## The volume per atom and density of crystals of two elements

We calculated the volume per atom and density of 11 crystals of two elements with PBE, using the unnamed plane-wave code, and collect the results here.

```
crystal   structure  volume per atom (Å³)  density (g/cm³)
KAl3     Cu3Au type                  23.1              2.2
Ti3Al2        Pm-3m                  20.5              3.2
RbCd          Fd-3m                  42.7              3.8
GaSb          I-43m                  38.9              4.1
SbS3         I4/mmm                  20.7              4.4
CdF2           R-3m                  13.7              6.1
NbP       NiAs type                  16.0              6.4
Ru3Mo2     P6_3/mmc                  14.6             11.3
TaO          P4/nmm                  11.7             14.0
NaW3         P4/mmm                  16.6             14.3
RhIr2      P6_3/mmc                  14.4             18.7
```

The volume per atom is largest for RbCd, with 42.7 Å³, and smallest for TaO, with 11.7 Å³. As a rule, the volume per atom is smaller where the density is higher, with some exceptions. The trend does not hold for NaW3 and CdF2. With 14.3 g/cm³ against 6.1 g/cm³, NaW3 has the higher density, and still its volume per atom, at 16.6 Å³, is larger than that of CdF2, at 13.7 Å³. Why is NaW3 denser than CdF2 when its volume per atom is larger? Its atoms are heavier on average, 143.63 u against 50.14 u, and that explains it.